Below are the density of states near the Fermi level and volume per atom of 15 crystals that contain lutetium. None of these numbers are measured. They come from PBE calculations done in GPAW. The mean atomic mass in the table is not a calculated result. It follows directly from the formula.

| crystal | DOS within 0.2 eV of the Fermi level (states/eV per atom) | volume per atom (Å³) | mean atomic mass (u) |
|---|---|---|---|
| LuBi (rock salt) | 0.147 | 30.276 | 192 |
| LuInAu2 (Heusler) | 0.416 | 20.824 | 171 |
| LuAuSn (half-Heusler) | 0.080 | 24.598 | 164 |
| LuPtSn (P-62m) | 0.348 | 21.238 | 163 |
| Lu2In3Sn3 (Pmm2) | 0.513 | 25.094 | 131 |
| LuOs2Si2 (I4/mmm) | 0.600 | 16.529 | 122 |
| LuIn2Ge (P4/mmm) | 0.404 | 22.688 | 119 |
| LuPdGe (P6_3mc) | 0.688 | 19.245 | 118 |
| LuInCu2 (Heusler) | 0.349 | 17.711 | 104 |
| Lu3Ga5Ni (P-62m) | 0.271 | 18.548 | 104 |
| LuCo2SiGe (I4mm) | 0.557 | 14.865 | 79 |
| SrLuAl4Ge4 (P2/m) | 0.211 | 21.979 | 66 |
| LuCoC2 (Amm2) | 0.397 | 11.500 | 64 |
| LuFeC2 (Amm2) | 0.522 | 11.627 | 64 |
| LuH2 (fluorite) | 0.195 | 10.526 | 59 |

Looking at the volume per atom, the range runs from 10.526 Å³ for LuH2 up to 30.276 Å³ for LuBi. The mean atomic mass and the volume per atom broadly move together here. A higher mean atomic mass usually means a larger volume per atom, though not in every case. An example that does not fit is LuOs2Si2 against SrLuAl4Ge4: 122 u against 66 u in mean atomic mass, but 16.529 Å³ against 21.979 Å³ in volume per atom, so the volume per atom of LuOs2Si2 is smaller. The 3 crystals that contain tin have a mean volume per atom of 23.643 Å³, while the rest average 18.026 Å³.